The table lists the minimum optical phonon frequency, density and maximum zone-centre phonon frequency without LO shift of 18 crystals of space group R3m, calculated with r2SCAN in the unnamed code.

| crystal | min. optical phonon at Γ (cm⁻¹) | density (g/cm³) | max. phonon at Γ, no LO shift (cm⁻¹) |
|---|---|---|---|
| B4P3N | 179 | 3.0 | 981.1 |
| AlCuSeS | 60 | 4.1 | 530.4 |
| Zn2Cd2TeS3 | 23 | 4.9 | 330.8 |
| AlGaCO | 153 | 4.3 | 710.4 |
| MgPbTeSe | 57 | 6.6 | 201.1 |
| AlGa2In2As5 | 36 | 5.1 | 364.8 |
| Si7C | 99 | 2.4 | 737.5 |
| In2CS | 69 | 5.4 | 539.1 |
| Cd5Te2Se2S | 21 | 5.5 | 271.9 |
| Si3Ge5 | 60 | 4.3 | 479.2 |
| ZnO | 58 | 5.7 | 557.8 |
| Zn3Be2SeS4 | 49 | 3.9 | 625.2 |
| Al2AsP | 96 | 3.1 | 421.6 |
| Ga2In5As7 | 27 | 5.5 | 261.1 |
| WMoGe | 93 | 12.3 | 240.4 |
| Mn3PO7 | -90 | 4.0 | 1038.2 |
| Al4CdAs4Te | 31 | 4.3 | 372.3 |
| Mg2BeCd2Te5 | 22 | 4.8 | 464.6 |

Of all entries, WMoGe has the highest density (12.3 g/cm³) and Si7C the lowest density (2.4 g/cm³). A higher density tends to go with a lower maximum zone-centre phonon frequency without LO shift. Compare ZnO and Al4CdAs4Te: the density of ZnO is higher (5.7 g/cm³ against 4.3 g/cm³), but its maximum zone-centre phonon frequency without LO shift is higher (557.8 cm⁻¹ against 372.3 cm⁻¹). AlGaCO also deviates. Its density of 4.3 g/cm³ is higher than the 3.1 g/cm³ of Al2AsP, but its maximum zone-centre phonon frequency without LO shift of 710.4 cm⁻¹ is higher than the 421.6 cm⁻¹ of Al2AsP. Of the crystals, 3 contain phosphorus. Their mean density is 3.4 g/cm³, against 5.3 g/cm³ for the others. In this table a negative frequency denotes an imaginary mode. Its presence means the structure is unstable as given.